Results for elemental crystals: volume per atom, density and shortest interatomic distance

Calculations with PBEsol, carried out in the unnamed code, provided the volume per atom, density and shortest interatomic distance of the 9 elemental crystals given in the table.

```
crystal  structure  volume per atom (Å³)  density (g/cm³)  shortest distance (Å)
Ag           Pm-3m                 19.35              9.3                   2.69
C         graphite                  8.59              2.3                   1.42
Li            R-3m                 20.22              0.6                   3.05
B           I4_132                 12.43              1.4                   1.64
Al             fcc                 16.17              2.8                   2.84
C         P4_32_12                  5.54              3.6                   1.56
Zn             fcc                 14.13              7.7                   2.71
Ni             fcc                 10.38              9.4                   2.45
W              fcc                 15.97             19.1                   2.83
```

Of the crystals listed, W has the highest density (19.1 g/cm³) and Li the lowest density (0.6 g/cm³). Within this set, the volumes per atom and densities show no evident correlation. The density is given by the mean atomic mass divided by the volume per atom. With the mass in u and the volume in Å³, multiplication by 1.6605 gives the density in g/cm³. A similar volume per atom does not imply a similar density, as the comparison of Al (16.17 Å³, 2.8 g/cm³) with W (15.97 Å³, 19.1 g/cm³) shows.